Fermi velocity, density and lattice parameter c for a set of crystals of space group Pmm2 that contain ruthenium

For 7 crystals of space group Pmm2 that contain ruthenium I computed the Fermi velocity, density and lattice parameter c with LDA in VASP, and the results are collected in the table below.

```
crystal  mean Fermi velocity (×10⁵ m/s)  density (g/cm³)  c (Å)
Ru2AsSe                             3.3             9.28   6.36
Ru2AsTe                             3.7             9.69   6.30
Ru2AsS                              3.6             8.74   5.82
Ru2AsO                              2.2             9.69   5.71
RuWN2                               3.1            12.75   5.11
Zn2PdRu                             3.7            10.51   4.87
PtRu3                               4.1            15.32   4.67
```

Of all the entries, PtRu3 shows the highest density (15.32 g/cm³) and Ru2AsS the lowest (8.74 g/cm³). As a rough rule in this table, the lattice parameter c is smaller for crystals whose density is higher, although not every pair follows it. This does not hold for Ru2AsSe and Ru2AsS: the density of Ru2AsSe is higher (9.28 g/cm³ compared with 8.74 g/cm³), but its lattice parameter c is larger, 6.36 Å against 5.82 Å.